Let's start with the table. It holds the substitution energy and maximum gap near the Fermi level of 8 point defects in crystals that contain magnesium, all computed with PBE in Quantum ESPRESSO.

| crystal | crystal structure | defect | substitution energy (eV) | max. gap near the Fermi level (eV) |
|---|---|---|---|---|
| MgO | rock salt | Sb-doped, cell of 54 atoms | 8.5 | 3.0 |
| Mg2TeSe | P-4m2 | I-doped, cell of 32 atoms | 1.2 | 1.8 |
| Mg5ZnO6 | C2/m | Cl-doped, cell of 24 atoms | 5.9 | 2.8 |
| MgZn2HgSe4 | Pmm2 | Cl-doped, cell of 32 atoms | 0.3 | 0.8 |
| Mg2CdAsP | P3m1 | Cu-doped, cell of 30 atoms | 0.2 | 0.3 |
| SrMgF4 | Cmc2_1 | Li-doped, cell of 24 atoms | 5.3 | 6.8 |
| MgZnO2 | R-3m | In-doped, +1% biaxial strain in the (0001) plane, cell of 28 atoms | 1.7 | 2.0 |
| KMgAs | P4/nmm | Cu-doped, cell of 24 atoms | 1.9 | 0.9 |

The maximum gap near the Fermi level and the substitution energy mostly go up together here. Where the maximum gap near the Fermi level is larger, the substitution energy is usually higher too. Not every pair fits. For I-doped Mg2TeSe the maximum gap near the Fermi level is 1.8 eV and for Cu-doped KMgAs it is 0.9 eV, so I-doped Mg2TeSe is ahead there. Its substitution energy, however, is lower: 1.2 eV for I-doped Mg2TeSe, 1.9 eV for Cu-doped KMgAs. Of all the crystals here, Li-doped SrMgF4 has the largest maximum gap near the Fermi level, at 6.8 eV, and Cu-doped Mg2CdAsP has the smallest, at 0.3 eV. The defects are neutral, and their energies are for atoms exchanged with the pure elements.